For 10 crystals that contain lead, the density, volume per atom and formation energy were computed with r2SCAN in VASP, and the results appear in the table. The average atomic mass came from the formula alone, not from the calculations.

| crystal | density (g/cm³) | volume per atom (Å³) | mean atomic mass (u) | formation energy (eV/atom) |
|---|---|---|---|---|
| ZnSn2Pb2Te5 (P4mm) | 7.28 | 30.9 | 135.5 | -0.1397 |
| CaPb3 (Cu3Au type) | 9.20 | 29.8 | 165.4 | -0.4092 |
| Pb8TeSe6S (P2/m) | 7.98 | 29.8 | 143.2 | -0.6479 |
| Cd3Pb3Se4S2 (P4mm) | 7.23 | 25.6 | 111.6 | -0.6262 |
| GePb3S4 (P4/mmm) | 6.83 | 25.0 | 102.8 | -0.5139 |
| BePbSeS (Pmm2) | 5.56 | 24.4 | 81.8 | -0.5547 |
| FePb2 (I4/mcm) | 11.35 | 22.9 | 156.7 | 0.2667 |
| SiSnPbC (Cm) | 6.80 | 22.3 | 91.5 | 0.5481 |
| LaTaPb2O6 (P4/mmm) | 8.51 | 16.2 | 83.0 | -2.1698 |
| BaSr2Pb3O9 (P4/mmm) | 7.73 | 15.4 | 71.9 | -1.8724 |

Among these crystals, ZnSn2Pb2Te5 had the largest volume per atom, at 30.9 Å³, and BaSr2Pb3O9 the smallest, at 15.4 Å³. The mean atomic mass and the volume per atom tended to go up together in this table.

Not every pair followed this tendency. FePb2 had the higher mean atomic mass (156.7 u against 111.6 u for Cd3Pb3Se4S2), yet its volume per atom was smaller: 22.9 Å³ against 25.6 Å³. Although the mean atomic mass of BePbSeS (81.8 u) was close to that of LaTaPb2O6 (83.0 u), their volumes per atom differed markedly, at 24.4 Å³ and 16.2 Å³.